**Crystals of space group P6_222: calculated density and mean nearest-neighbour distance**

Calculations with LDA, run in VASP 6.6.1, gave the density and mean nearest-neighbour distance of 6 crystals of space group P6_222, which are listed in the table. The mean atomic mass in the table was not a result of the calculations but followed from the formula of each crystal.

```
crystal  density (g/cm³)  mean atomic mass (u)  mean nearest-neighbour distance (Å)
MoSi2                6.4                 50.71                               2.5434
MoSn2                9.8                111.12                               2.8628
VSi2                 4.8                 35.70                               2.4589
MoPb2               13.4                170.12                               2.9348
SiO2                 2.4                 20.03                               1.6083
NbSi2                5.8                 49.69                               2.5617
```

A larger mean nearest-neighbour distance tended to go with a higher mean atomic mass in this set. The tendency did not hold for NbSi2 and MoSi2. Although the mean nearest-neighbour distance of NbSi2 was larger (2.5617 Å, compared with 2.5434 Å), its mean atomic mass came out lower (49.69 u, compared with 50.71 u). Of the crystals in the table, MoPb2 had the largest mean nearest-neighbour distance, at 2.9348 Å, and SiO2 the smallest mean nearest-neighbour distance, at 1.6083 Å.